For 13 films that contain chlorine, the minimum direct gap and ionisation energy were calculated with PBE+D3(BJ) using VASP. The results are collected in the following table. The crystal structures had been relaxed with PBEsol beforehand.

```
crystal	crystal structure	film	minimum direct gap (eV)	ionisation energy (eV)
Cu5Br2Cl3(110)	–	9 Å, Br at the surface	1.125	5.098
Na3Ag2Cl5(010)	Immm	11.0 Å	2.160	5.136
Cu5Cl3F2(110)	–	9 Å, F at the surface	1.198	4.750
Rb2CdCl4(100)	I4/mmm	13.0 Å	3.443	6.197
Cd2PCl(11-20)	P3m1	4.3 Å	2.337	5.666
CuCl(11-20)	wurtzite	5.6 Å	2.124	5.469
Mg2BrCl3(11-20)	P-6m2	8.6 Å	3.183	6.635
KClO4(001)	Pnma	3.6 Å	5.529	7.320
KCl(001)	rock salt	18.7 Å	5.084	6.226
CsRbCl2(110)	P4/mmm	6.7 Å	4.575	5.717
Cu5I2Cl3(110)	–	9 Å, I at the surface	0.865	4.566
BaCl2(010)	Pnma	9.3 Å	5.086	6.679
Na2BrCl(110)	P4/mmm	11.5 Å	4.669	6.557
```

In general, the minimum direct gap is larger where the ionisation energy is higher. Against this tendency, Mg2BrCl3(11-20) has a higher ionisation energy than KCl(001) (6.635 eV and 6.226 eV) but a smaller minimum direct gap (3.183 eV and 5.084 eV). Separating out the 4 crystals that contain copper gives a mean ionisation energy of 4.971 eV for this subset and 6.237 eV for the others. Although the ionisation energy of Mg2BrCl3(11-20) (6.635 eV) is close to that of BaCl2(010) (6.679 eV), the two differ clearly in minimum direct gap, with 3.183 eV against 5.086 eV.